# Mean nearest-neighbour distance and formation energy of crystals of space group Imma

We calculate the mean nearest-neighbour distance and formation energy of 12 crystals of space group Imma with PBEsol, using SIESTA, and collect the results in the table below.

<table>
<tr><th>crystal</th><th>mean nearest-neighbour distance (Å)</th><th>formation energy (eV/atom)</th></tr>
<tr><td>LaAlO3</td><td>2.017</td><td>-3.4768</td></tr>
<tr><td>MgZnGeO4</td><td>1.887</td><td>-2.0947</td></tr>
<tr><td>ZrHfSi2S2</td><td>2.581</td><td>-1.3959</td></tr>
<tr><td>Si2GeN4</td><td>1.835</td><td>-0.8879</td></tr>
<tr><td>TiVC2</td><td>2.092</td><td>-0.7654</td></tr>
<tr><td>VSnS4</td><td>2.404</td><td>-0.7489</td></tr>
<tr><td>BaIn2</td><td>3.155</td><td>-0.5914</td></tr>
<tr><td>LaIn2</td><td>3.075</td><td>-0.5457</td></tr>
<tr><td>CdPbTe2</td><td>3.057</td><td>-0.2915</td></tr>
<tr><td>NbInTe4</td><td>2.833</td><td>-0.2281</td></tr>
<tr><td>NbBiTe4</td><td>2.857</td><td>-0.1965</td></tr>
<tr><td>LiCuPd</td><td>2.586</td><td>-0.1572</td></tr>
</table>

The mean nearest-neighbour distance ranges from 1.835 Å for Si2GeN4 to 3.155 Å for BaIn2. As a rule, where the formation energy is higher, the mean nearest-neighbour distance is larger too. The tendency does not hold for LiCuPd and BaIn2. With -0.1572 eV/atom against -0.5914 eV/atom, LiCuPd has the higher formation energy, yet its mean nearest-neighbour distance (2.586 Å) is smaller than that of BaIn2 (3.155 Å).